## Distance to the site's neighbours, change in volume per atom and density of states near the Fermi level of point defects in crystals that contain nitrogen

For 8 point defects in crystals that contain nitrogen, the table gives distance to the site's neighbours, change in volume per atom and density of states near the Fermi level as calculated with r2SCAN in GPAW 26.7.0.

```json
[
  {"crystal": "NbVN2", "crystal structure": "P-6m2", "defect": "25% Ta", "mean distance to neighbours (Å)": 2.193, "change in volume (%)": 0.04, "DOS within 0.4 eV of the Fermi level (states/eV per atom)": 0.171},
  {"crystal": "ZrTiN2", "crystal structure": "P3m1", "defect": "16.7% C", "mean distance to neighbours (Å)": 2.165, "change in volume (%)": 1.24, "DOS within 0.4 eV of the Fermi level (states/eV per atom)": 0.339},
  {"crystal": "ZrTi2N3", "crystal structure": "Immm", "defect": "25% Mn", "mean distance to neighbours (Å)": 2.232, "change in volume (%)": 1.57, "DOS within 0.4 eV of the Fermi level (states/eV per atom)": 0.358},
  {"crystal": "Ti3NbN4", "crystal structure": "Cmmm", "defect": "25% C", "mean distance to neighbours (Å)": 2.126, "change in volume (%)": 1.59, "DOS within 0.4 eV of the Fermi level (states/eV per atom)": 0.354},
  {"crystal": "TaWN2", "crystal structure": "Pmm2", "defect": "25% O", "mean distance to neighbours (Å)": 2.272, "change in volume (%)": 2.13, "DOS within 0.4 eV of the Fermi level (states/eV per atom)": 0.487},
  {"crystal": "ZrHf5N6", "crystal structure": "P-6m2", "defect": "16.7% B", "mean distance to neighbours (Å)": 2.316, "change in volume (%)": 3.35, "DOS within 0.4 eV of the Fermi level (states/eV per atom)": 0.323},
  {"crystal": "ZrHfN2", "crystal structure": "Pmma", "defect": "25% Pb", "mean distance to neighbours (Å)": 2.508, "change in volume (%)": 5.50, "DOS within 0.4 eV of the Fermi level (states/eV per atom)": 0.287},
  {"crystal": "Ta2W3CN4", "crystal structure": "P-6m2", "defect": "25% O", "mean distance to neighbours (Å)": 2.410, "change in volume (%)": 13.15, "DOS within 0.4 eV of the Fermi level (states/eV per atom)": 0.304}
]
```

The change in volume per atom mostly rises with the distance to the site's neighbours: a larger distance to the site's neighbours tends to mean a larger change in volume per atom. Against this tendency, NbVN2 with 25% Ta has a larger distance to the site's neighbours than Ti3NbN4 with 25% C (2.193 Å against 2.126 Å) and yet a smaller change in volume per atom (0.04 % against 1.59 %). At 2.508 Å, the distance to the site's neighbours of ZrHfN2 with 25% Pb is the largest in the table. At 2.126 Å, that of Ti3NbN4 with 25% C is the smallest. Averaged over the 3 crystals that contain titanium, the distance to the site's neighbours is 2.174 Å, against 2.340 Å for the others.